**Density and mean nearest-neighbour distance across crystals of space group Pm that contain sulfur**

This table brings together 9 crystals of space group Pm that contain sulfur and reports their density and mean nearest-neighbour distance, which we compute with MACE-MPA-0 in MACE 0.3.16. The formula alone determines the mean atomic mass, so this column is not a calculated result.

```
crystal,density (g/cm³),mean nearest-neighbour distance (Å),mean atomic mass (u)
Pb8Se5S3,7.63,3.02,134.29
Sn2Pb2Te2SeS,6.76,3.01,127.26
MgHg5Se3S3,6.63,2.59,113.36
MgCd5Se3S3,4.59,2.57,76.62
ZnCd3S4,4.47,2.47,66.36
ZrHfS3O,5.35,2.30,63.65
MgZn5Se3S3,4.21,2.41,57.02
Mg8Te3Se2S3,3.06,2.58,51.96
Zr3Si4SnS2O14,4.24,1.76,33.03
```

Crystals with a higher density tend to have a higher mean atomic mass as well. Compare ZrHfS3O with MgCd5Se3S3: the density of ZrHfS3O, 5.35 g/cm³, exceeds that of MgCd5Se3S3, 4.59 g/cm³, yet the mean atomic mass of ZrHfS3O, 63.65 u, is lower than the 76.62 u of MgCd5Se3S3. The lower density of MgCd5Se3S3 compared with ZrHfS3O comes from a larger volume per atom: 27.71 Å³, against 19.75 Å³. This outweighs the heavier atoms of MgCd5Se3S3. Replacing one element by the next in its group raises the density each time: MgZn5Se3S3 4.21 g/cm³, MgCd5Se3S3 4.59 g/cm³, MgHg5Se3S3 6.63 g/cm³.